For 15 crystals of space group R3m, I calculated the formation energies with PBEsol in VASP, and the results are in the table below. Unlike the other columns, the mean atomic mass is simply worked out from the formula.

```
crystal      formation energy (eV/atom)  mean atomic mass (u)
Cs4SnTe3S                         -0.85                   118
Zn3Cd3HgSe7                       -0.53                    92
Li2Cd2SbN                         -0.05                    62
GaIn3SbP3                         -0.15                    79
AlGaAsP                           -0.41                    51
GaAgBrN                           -0.23                    68
ZnHgO2                            -0.81                    74
ZrSi6Ge2C5                         0.11                    33
InAgSeS                           -0.35                    83
In2B2SbAsN2                       -0.01                    59
Al3B2N5                           -1.12                    17
Sc2PdPtBi2                        -0.91                   135
Mg3BeSeS3                         -1.18                    32
Si9Sn7                             0.15                    68
Mn2NiPdSb2                        -0.18                    86
```

Looking at formation energy, Si9Sn7 comes out highest at 0.15 eV/atom and Mg3BeSeS3 lowest at -1.18 eV/atom. The formation energy and the mean atomic mass don't seem to be related in any clear way here.